## Minimum direct gaps in crystals of three elements

Here we look at 9 crystals of three elements. The table shows their minimum direct gaps. We calculated these values with LDA, using Elk. Before these calculations, the structures were relaxed. The method used for that step was PBE+D3(BJ). The average atomic mass is given for reference. It follows from the formula of each crystal.

| crystal | mean atomic mass (u) | minimum direct gap (eV) |
|---|---|---|
| BiBrO (P4/nmm) | 101.63 | 2.22 |
| MoTeSe (P-3m1) | 100.84 | 1.27 |
| SiGeS4 (P-4m2) | 38.16 | 1.53 |
| CaCdI4 (P2/m) | 110.01 | 2.14 |
| Mo4Se3S5 (P3m1) | 65.08 | 0.84 |
| GaCuBr4 (P2/m) | 75.48 | 0.35 |
| CaCdCl4 (P2/m) | 49.05 | 3.46 |
| CaCdBr4 (P2/m) | 78.68 | 2.73 |
| BiClO (P4/nmm) | 86.81 | 2.84 |

The minimum direct gap is largest for CaCdCl4. Its value is 3.46 eV. The minimum direct gap is smallest for GaCuBr4. Its value is 0.35 eV. Sorting the crystals by mean atomic mass does not sort them by minimum direct gap. No clear link between the two appears here.